Below are 9 films that contain tellurium. For each, the ionisation energy, electron affinity and minimum direct gap were calculated. The calculations used PBEsol in CP2K 2026.2. The crystal structures were relaxed beforehand with PBE.

```
crystal          crystal structure    film  ionisation energy (eV)  electron affinity (eV)  minimum direct gap (eV)
LiInTe2(110)                 I-42d   4.6 Å                    5.54                   3.908                     1.70
CdHgTeS(11-20)                P3m1   6.7 Å                    5.41                   4.104                     1.31
Cd5Te4Se(010)                  R3m   9.3 Å                    5.38                   4.079                     1.30
Cd6Te5Se(10-10)               P31m  13.9 Å                    5.37                   4.220                     1.15
TeSe(100)                       C2  22.0 Å                    5.33                   4.742                     0.71
AlCuTe2(11-20)                R-3m   8.0 Å                    5.19                   3.364                     1.90
HgCdTe2(11-20)                 R3m   4.7 Å                    5.18                   3.609                     1.58
Sc2GeTe4(100)                I-4m2   5.9 Å                    5.12                   4.370                     1.15
CdPbTe2(10-10)                R-3m   7.8 Å                    4.87                   4.142                     0.79
```

Crystals with a larger electron affinity mostly have a smaller minimum direct gap. Sc2GeTe4(100) and CdPbTe2(10-10) break the tendency. With 4.370 eV, the electron affinity of Sc2GeTe4(100) is larger than the 4.142 eV of CdPbTe2(10-10). Its minimum direct gap, 1.15 eV, is larger than the 0.79 eV of CdPbTe2(10-10). The electron affinity is almost equal for CdHgTeS(11-20) (4.104 eV) and CdPbTe2(10-10) (4.142 eV). The minimum direct gap is not: 1.31 eV for CdHgTeS(11-20), 0.79 eV for CdPbTe2(10-10). The crystals that contain selenium number 3. They have a mean minimum direct gap of 1.05 eV. For the rest it is 1.41 eV.